# Density, formation energy and volume per atom in a set of crystals that contain germanium

Using CP2K with LDA, the density, formation energy and volume per atom of 12 crystals that contain germanium were calculated, and they are listed in the following table.

| crystal | structure | density (g/cm³) | formation energy (eV/atom) | volume per atom (Å³) |
|---|---|---|---|---|
| Ge15Sn | P3m1 | 5.6 | 0.027 | 22.50 |
| Ge2SnO6 | C222 | 3.8 | -1.655 | 17.34 |
| MgGeSe3 | R-3 | 5.1 | -0.474 | 21.93 |
| LaNi2Ge2 | I4/mmm | 8.1 | -0.667 | 16.41 |
| TiGeN2O | Cc | 3.7 | -1.473 | 14.89 |
| Si4Ge7Sn | P3m1 | 4.7 | 0.068 | 21.85 |
| Si7GeSn4 | Cm | 4.3 | 0.158 | 23.80 |
| Ni2AgGe | Heusler | 10.0 | -0.020 | 12.39 |
| MgGeO3 | R-3 | 5.0 | -2.401 | 9.53 |
| Ge2SiN4 | R3m | 6.0 | -0.705 | 9.11 |
| GeBiSbSe4 | R3m | 7.2 | -0.067 | 23.79 |
| Al4GeO8 | C2/m | 4.1 | -3.033 | 9.64 |

Crystals with a larger volume per atom mostly have a higher formation energy as well. Ge2SnO6 and Ni2AgGe break the pattern. The volume per atom is 17.34 Å³ for Ge2SnO6 and 12.39 Å³ for Ni2AgGe, yet the formation energy of Ge2SnO6, -1.655 eV/atom, is lower than the -0.020 eV/atom of Ni2AgGe. The tendency also fails for GeBiSbSe4 and Si4Ge7Sn. Although GeBiSbSe4 has the larger volume per atom, 23.79 Å³ against 21.85 Å³ for Si4Ge7Sn, its formation energy of -0.067 eV/atom is lower than that of Si4Ge7Sn, which is 0.068 eV/atom. The 4 crystals that contain tin have a mean volume per atom of 21.37 Å³, while the others have one of 14.71 Å³. Si7GeSn4 has the largest volume per atom in the table, 23.80 Å³, and Ge2SiN4 has the smallest, 9.11 Å³.